### Mean nearest-neighbour distance, density, Fermi velocity and formation energy in crystals of space group P3m1

Below are 7 crystals of space group P3m1. For each, the mean nearest-neighbour distance, density, Fermi velocity and formation energy are given. The values come from PBEsol calculations in the unnamed plane-wave code.

| crystal | mean nearest-neighbour distance (Å) | density (g/cm³) | mean Fermi velocity (×10⁵ m/s) | formation energy (eV/atom) |
|---|---|---|---|---|
| InAg2Au | 2.879 | 12.08 | 11.026 | -0.01 |
| WMoSiGe | 2.507 | 10.48 | 4.202 | -0.12 |
| AlNiRu | 2.503 | 8.20 | 2.420 | -0.16 |
| GeSnPb2 | 2.761 | 7.74 | 7.506 | 0.29 |
| AlMoN2 | 1.904 | 5.67 | 2.359 | -0.70 |
| B2SbN | 1.778 | 5.56 | 4.339 | 0.72 |
| TiSnO | 2.308 | 5.39 | 4.027 | -1.55 |

Of all entries, InAg2Au has the highest density: 12.08 g/cm³. At the other end is TiSnO, with 5.39 g/cm³. There is a positive tendency. Where the density is higher, the mean nearest-neighbour distance is mostly larger too. Not every pair fits. For WMoSiGe the density is 10.48 g/cm³ and the mean nearest-neighbour distance is 2.507 Å. For GeSnPb2 they are 7.74 g/cm³ and 2.761 Å. The mean nearest-neighbour distance of WMoSiGe is smaller, although its density is higher.